This table holds maximum atomic spin moment and density of states near the Fermi level for 16 point defects in crystals that contain iron, all calculated in Quantum ESPRESSO at the PBEsol level.

| crystal | crystal structure | defect | max. spin moment of an atom (μB) | DOS within 0.4 eV of the Fermi level (states/eV per atom) |
|---|---|---|---|---|
| Sc2FeSO3 | P-6m2 | Se-doped, cell of 28 atoms | 3.15 | 0.28 |
| Fe5Si3 | P6_3/mcm | Mn-doped, cell of 32 atoms | 1.77 | 0.88 |
| Na2ZnFeAs2 | P-4m2 | Fe-on-As antisite, cell of 24 atoms | 2.61 | 0.59 |
| Fe3Ge | Cu3Au type | Ge vacancy, cell of 31 atoms | 2.32 | 0.73 |
| FeCo | CsCl type | Be-doped, cell of 32 atoms | 2.72 | 0.84 |
| FeRu2Sn | Heusler | Fe-on-Sn antisite, cell of 32 atoms | 3.11 | 0.79 |
| AlFe3H | Pm-3m | H vacancy, cell of 39 atoms | 1.98 | 0.70 |
| Fe5Co4Ni | P4/mmm | 20% Cu | 2.73 | 0.82 |
| FeNi | R-3m | Ni-on-Fe antisite, cell of 32 atoms | 2.55 | 1.01 |
| Fe5CoNi2Pt2 | Pmm2 | 20% Cu | 2.87 | 0.84 |
| ZrFe2 | cubic Laves | Co-doped, cell of 24 atoms | 1.83 | 0.94 |
| FeNi3 | I4/mmm | 20% Cu | 2.76 | 1.00 |
| Fe4CoNi3 | Cmmm | 16.7% Pt | 2.61 | 0.95 |
| BaAl9FeNi | P-6m2 | Fe-on-Al antisite (next to 8 Al and 2 Fe), cell of 24 atoms | 2.46 | 0.39 |
| Li3FeN2 | Ibam | Li-on-Fe antisite, cell of 24 atoms | 1.68 | 0.33 |
| VFeN2 | P-4m2 | W-doped, cell of 32 atoms | 0.25 | 0.81 |

Of all entries, Se-doped Sc2FeSO3 shows the largest maximum atomic spin moment (3.15 μB) and W-doped VFeN2 the smallest (0.25 μB). Sorting by maximum atomic spin moment gives no recognisable pattern in density of states near the Fermi level. Se-doped Sc2FeSO3 (3.15 μB) and the Fe-on-Sn antisite in FeRu2Sn (3.11 μB) are close in maximum atomic spin moment, yet their density of states near the Fermi level is 0.28 states/eV per atom and 0.79 states/eV per atom.